**Computed mean nearest-neighbour distance and maximum atomic spin moment across crystals of space group I4/mmm**

This table brings together the mean nearest-neighbour distance and maximum atomic spin moment of 6 crystals of space group I4/mmm. The numbers come from calculations with optB86b-vdW in VASP. Unlike the other columns, the mean atomic mass is taken straight from the formula.

```
crystal   mean nearest-neighbour distance (Å)  max. spin moment of an atom (μB)  mean atomic mass (u)
FeN                                      2.02                              2.00                  34.9
AlFe2W                                   2.52                              0.90                  80.6
AlFe2Mo                                  2.52                              1.01                  58.7
Mn3Al                                    2.54                              2.45                  47.9
MnCo5Pt2                                 2.57                              2.88                  92.5
MnAu2                                    2.76                              3.79                 149.6
```

The maximum atomic spin moment and the mean nearest-neighbour distance follow each other fairly well. A larger maximum atomic spin moment usually means a larger mean nearest-neighbour distance. Compare FeN with AlFe2W: the maximum atomic spin moment is larger for FeN (2.00 μB against 0.90 μB), while the mean nearest-neighbour distance is smaller (2.02 Å against 2.52 Å). For the 3 entries that contain manganese, the mean maximum atomic spin moment comes to 3.04 μB, while the remaining crystals average 1.30 μB. The maximum atomic spin moment spans from 0.90 μB for AlFe2W up to 3.79 μB for MnAu2.